The table lists the elastic constant C11, volume per atom and Young's modulus of 9 crystals of space group P3m1, calculated with SevenNet-0 in SevenNet.

\begin{tabular}{lrrr}
\hline
crystal & C11 (GPa) & volume per atom (Å³) & Young's modulus (GPa) \\
\hline
TaNb3CN3 & 252 & 13.7 & 74.16 \\
Ni3Si5Sb & 140 & 14.7 & 60.57 \\
ZnIn6SiN8 & 195 & 14.7 & 136.31 \\
CoNiRuGe6 & 124 & 16.1 & 19.68 \\
AlGa2P3 & 117 & 20.9 & 75.97 \\
EuSnAsN & 49 & 23.4 & 14.78 \\
Ge11Sn & 55 & 24.8 & 32.00 \\
Ga3SbAs2 & 76 & 25.7 & 49.50 \\
AlIn2Bi3 & 46 & 38.1 & 27.20 \\
\hline
\end{tabular}

- The Young's modulus ranges from 14.78 GPa for EuSnAsN to 136.31 GPa for ZnIn6SiN8.
- In most cases, a crystal whose Young's modulus is higher also has a higher elastic constant C11.
- An exception: AlGa2P3, with a higher Young's modulus than Ni3Si5Sb (75.97 GPa against 60.57 GPa), has an elastic constant C11 of 117 GPa, which is lower than the 140 GPa of Ni3Si5Sb.
- Likewise, Ge11Sn has a higher Young's modulus than CoNiRuGe6 (32.00 GPa vs. 19.68 GPa) and nevertheless a lower elastic constant C11 (55 GPa vs. 124 GPa).